Calculated distance to the site's neighbours, substitution energy and change in volume per atom of zirconium-doped crystals that contain aluminium

The table below lists the distance to the site's neighbours, substitution energy and change in volume per atom I have calculated so far for 12 zirconium-doped crystals that contain aluminium, using PET-MAD-S 1.6 in UPET.

| crystal | crystal structure | defect | mean distance to neighbours (Å) | substitution energy (eV) | change in volume (%) |
|---|---|---|---|---|---|
| ScAlN2 | R-3m | Zr-doped, +2% biaxial strain in the (0001) plane, cell of 32 atoms | 2.20 | 0.578 | 0.5 |
| Ti3NbAl2C2 | P3m1 | Zr-doped, cell of 32 atoms | 2.26 | 0.028 | 1.3 |
| Hf3TiAl2C2 | P3m1 | Zr-doped, cell of 32 atoms | 2.28 | -0.058 | 1.3 |
| Ti2AlNi2Sb | R3m | Zr-doped, cell of 24 atoms | 2.79 | -0.230 | 1.6 |
| TiTaAl6 | Cmmm | Zr-doped, cell of 32 atoms | 2.86 | -0.157 | 1.4 |
| TiAl | P4/mmm | Zr-doped, cell of 32 atoms | 2.89 | 0.148 | 1.2 |
| Ti4Nb3Al9 | P4/mmm | Zr-doped, cell of 32 atoms | 2.90 | -0.123 | 1.2 |
| TiTaAl2 | Cmmm | Zr-doped, cell of 36 atoms | 2.90 | -0.289 | 1.0 |
| ScAl | CsCl type | Zr-doped, cell of 32 atoms | 2.92 | 0.246 | 0.0 |
| CaAl2Ni3 | P6/mmm | Zr-doped, cell of 36 atoms | 3.08 | -0.341 | -1.5 |
| HfAl2 | P6_3/mmc | Zr-doped, cell of 36 atoms | 3.11 | -0.318 | 0.2 |
| LaAl6 | P4/nbm | Zr-doped, cell of 28 atoms | 3.13 | 1.002 | -7.0 |

On the whole, a smaller distance to the site's neighbours is mostly found in the crystals whose change in volume per atom is larger. I note an exception in Zr-doped TiTaAl6 compared with Zr-doped ScAlN2: its change in volume per atom is larger (1.4 % versus 0.5 %), while its distance to the site's neighbours is larger (2.86 Å versus 2.20 Å). The same kind of exception appears for Zr-doped Ti2AlNi2Sb and Zr-doped Ti3NbAl2C2. With 1.6 %, the change in volume per atom of Zr-doped Ti2AlNi2Sb is larger than the 1.3 % of Zr-doped Ti3NbAl2C2, yet the distance to the site's neighbours of Zr-doped Ti2AlNi2Sb, 2.79 Å, is larger than that of Zr-doped Ti3NbAl2C2, 2.26 Å. I find the largest distance to the site's neighbours for Zr-doped LaAl6, at 3.13 Å, and the smallest distance to the site's neighbours for Zr-doped ScAlN2, at 2.20 Å. For the defects, which are neutral, I give energies for atoms exchanged with the pure elements.